**Lattice parameter a and formation energy of crystals of space group R32 that contain tungsten**

The calculations cover 14 crystals of space group R32 that contain tungsten. They were run with PBEsol in VASP. The table collects the resulting lattice parameter a and formation energy. Mean atomic mass needs no calculation of the crystal. The formula fixes it.

| crystal | a (Å) | mean atomic mass (u) | formation energy (eV/atom) |
|---|---|---|---|
| Ta2WN3 | 5.0323 | 98 | −1.02 |
| NbCrWN3 | 4.9211 | 62 | −0.80 |
| CrAlWN3 | 4.8032 | 51 | −0.70 |
| CrWMoN3 | 4.8609 | 62 | −0.55 |
| W2MoN3 | 4.9289 | 84 | −0.39 |
| W3P2N | 5.4226 | 105 | −0.19 |
| Ti3W3Sb2 | 7.1901 | 117 | −0.18 |
| Al5W | 4.9021 | 53 | −0.15 |
| Nb3Al2W3 | 7.1449 | 111 | −0.12 |
| W3PN2 | 5.2187 | 102 | −0.10 |
| Nb3Ga2W3 | 7.1227 | 121 | −0.09 |
| Zr3W3Sb2 | 7.4625 | 134 | −0.06 |
| Hf3W3Sb2 | 7.4275 | 166 | −0.02 |
| Nb3W5 | 7.2164 | 150 | 0.08 |

The range of the lattice parameter a runs from 4.8032 Å for CrAlWN3 to 7.4625 Å for Zr3W3Sb2. Crystals with a larger lattice parameter a mostly have a higher mean atomic mass as well. This is a tendency, not a strict rule. An exception appears with Ti3W3Sb2 and Nb3Ga2W3. Of the two, Ti3W3Sb2 has the larger lattice parameter a: 7.1901 Å versus 7.1227 Å. Its mean atomic mass, however, is lower: 117 u versus 121 u. The mean lattice parameter a is 5.0268 Å for the 7 crystals that contain nitrogen. It is 6.9237 Å for the others. The series Ti3W3Sb2 7.1901 Å, Zr3W3Sb2 7.4625 Å, Hf3W3Sb2 7.4275 Å replaces one element by the next one down its group. The lattice parameter a shows no steady trend along it.